**Table of outward shift of the neighbours and maximum shift of a host atom for arsenic vacancies**

The following table collects the calculated outward shift of the neighbours and maximum shift of a host atom of 8 arsenic vacancies. The calculations were carried out in GPAW 26.7.0 at the PBEsol level.

```json
[
  {"crystal": "ZrHfAs4", "crystal structure": "Pmn2_1", "defect": "As vacancy (next to 2 As, 2 Hf and 3 Zr), cell of 23 atoms", "mean outward shift of neighbours (Å)": 0.01, "max. shift of a host atom (Å)": 0.11},
  {"crystal": "GaAlAs2", "crystal structure": "R3m", "defect": "As vacancy (next to 4 Ga), cell of 31 atoms", "mean outward shift of neighbours (Å)": -0.15, "max. shift of a host atom (Å)": 0.47},
  {"crystal": "AlIn2As3", "crystal structure": "P3m1", "defect": "As vacancy (next to 3 Al and 1 In), cell of 23 atoms", "mean outward shift of neighbours (Å)": -0.17, "max. shift of a host atom (Å)": 0.91},
  {"crystal": "Al3In2Sb2As3", "crystal structure": "Cm", "defect": "As vacancy (site 2 of 3), cell of 29 atoms", "mean outward shift of neighbours (Å)": -0.19, "max. shift of a host atom (Å)": 1.05},
  {"crystal": "GaAl3As4", "crystal structure": "R3m", "defect": "As vacancy (site 2 of 4), −2% biaxial strain in the (0001) plane, cell of 31 atoms", "mean outward shift of neighbours (Å)": -0.25, "max. shift of a host atom (Å)": 0.42},
  {"crystal": "Al6As5P", "crystal structure": "P3m1", "defect": "As vacancy (site 4 of 5), cell of 47 atoms", "mean outward shift of neighbours (Å)": -0.25, "max. shift of a host atom (Å)": 0.54},
  {"crystal": "Al2Ga3As5", "crystal structure": "R3m", "defect": "As vacancy (site 1 of 5), cell of 29 atoms", "mean outward shift of neighbours (Å)": -0.30, "max. shift of a host atom (Å)": 0.40},
  {"crystal": "AlGa5As6", "crystal structure": "R3", "defect": "As vacancy (site 4 of 4), cell of 23 atoms", "mean outward shift of neighbours (Å)": -0.32, "max. shift of a host atom (Å)": 0.37}
]
```

The outward shift of the neighbours ranges from -0.32 Å for the As vacancy in AlGa5As6 to 0.01 Å for the As vacancy in ZrHfAs4. For the crystals in the table, the maximum shift of a host atom does not follow the outward shift of the neighbours in any evident way. The mean outward shift of the neighbours is -0.26 Å over the 4 crystals that contain gallium and -0.15 Å over the remaining ones.